The numbers in this table are calculated, not measured: minimum optical phonon frequency, product of resistivity and mean free path and lattice parameter a for 12 crystals of the Cu3Au type, from PBEsol runs in the unnamed code.

```
crystal  min. optical phonon at Γ (cm⁻¹)  resistivity × mean free path (×10⁻¹⁶ Ω m²)  a (Å)
TiNi3                             206.41                                        33.6   3.56
Li3Cu                             192.77                                        10.6   3.89
AgMo3                             158.74                                         7.4   3.95
NiW3                              152.48                                         6.3   3.86
TiPd3                             143.76                                        31.7   3.87
Nb3Ag                             142.79                                         5.9   4.10
HfRh3                             136.52                                         7.0   3.89
HfIr3                             134.62                                         7.7   3.92
TiPt3                             105.19                                        33.4   3.90
Ag3Au                             103.93                                         9.1   4.06
TaAg3                              73.62                                         7.3   4.09
LaZn3                             −43.22                                        11.3   4.38
```

In most cases the crystal with the larger lattice parameter a has the lower minimum optical phonon frequency. Compare AgMo3 with HfRh3: lattice parameter a is 3.95 Å and 3.89 Å, minimum optical phonon frequency is 158.74 cm⁻¹ and 136.52 cm⁻¹. So AgMo3 has the larger lattice parameter a but the higher minimum optical phonon frequency. Phonon frequencies are listed below. Negative values are how imaginary frequencies are written here, and they mean this form of the structure isn't stable.